# Computed mean nearest-neighbour distance and density for crystals that contain tellurium

For 14 crystals that contain tellurium, the mean nearest-neighbour distance and density were calculated with PBE using VASP. The results are tabulated below. Mean atomic mass was not a result of the runs. It was worked out from each formula. These calculations did not show whether all of these crystals can be made. Some of them exist only on paper.

```
crystal        structure  mean nearest-neighbour distance (Å)  mean atomic mass (u)  density (g/cm³)
SnPbTe2             R-3m                               3.2285                145.28             7.06
Cs2Na2TeS           P4mm                               3.2271                 78.58             3.61
Pb2TeSe             Imma                               3.1587                155.24             7.91
Sb2Te2Se              Pm                               2.9490                115.54             5.88
Y4As2Te3           P-43m                               2.9481                 98.70             4.29
HfWTe8              P422                               2.8702                138.31             7.51
Zn4Cd2SnPbTe8         Pm                               2.7511                114.57             5.62
Zn3TeSe2           P-3m1                               2.7120                 80.28             6.38
GaSbTe3               Cc                               2.7058                114.86             5.30
Mg3Te2Se          P6_3mc                               2.7007                 67.85             3.54
MnFeTe2            P-3m1                               2.6721                 91.50             7.65
Mg6TeSe5            P3m1                               2.6113                 55.69             3.30
YBiTeO2             I4mm                               2.5150                 91.50             7.57
Na2P2Te3S3            Cm                               2.4178                 58.69             3.19
```

In most cases, a crystal with a higher mean atomic mass also showed a larger mean nearest-neighbour distance. Against this tendency, the mean nearest-neighbour distance of GaSbTe3 (2.7058 Å) was smaller than that of Cs2Na2TeS (3.2271 Å), even though GaSbTe3 had the higher mean atomic mass (114.86 u against 78.58 u).